### Data brief: lattice parameter c and mean nearest-neighbour distance of crystals of space group Ama2 that contain arsenic

This brief covers 9 crystals of space group Ama2 that contain arsenic. For each, it gives lattice parameter c and mean nearest-neighbour distance. The values come from r2SCAN calculations run in VASP 6.6.1.

\begin{tabular}{lrr}
\hline
crystal & c (Å) & mean nearest-neighbour distance (Å) \\
\hline
Zn2SnPbSb2As2 & 12.359 & 2.57 \\
MgGeSbAs & 11.878 & 2.54 \\
MgZnSn2As4 & 11.970 & 2.51 \\
ZnSnAs2 & 11.752 & 2.49 \\
Zn2GeSnAs4 & 11.554 & 2.45 \\
Al2Ga2SbAs2P & 11.464 & 2.45 \\
ZnBePb2As4 & 11.778 & 2.41 \\
ZnSiAs2 & 11.043 & 2.36 \\
CuAg2AsS4 & 9.549 & 2.30 \\
\hline
\end{tabular}

Sorting by lattice parameter c roughly sorts by mean nearest-neighbour distance too. The crystals with a larger lattice parameter c mostly show a larger mean nearest-neighbour distance. The trend fails for ZnBePb2As4 and Zn2GeSnAs4. By lattice parameter c, ZnBePb2As4 is ahead: 11.778 Å against 11.554 Å. By mean nearest-neighbour distance, the result is smaller for ZnBePb2As4: 2.41 Å against 2.45 Å.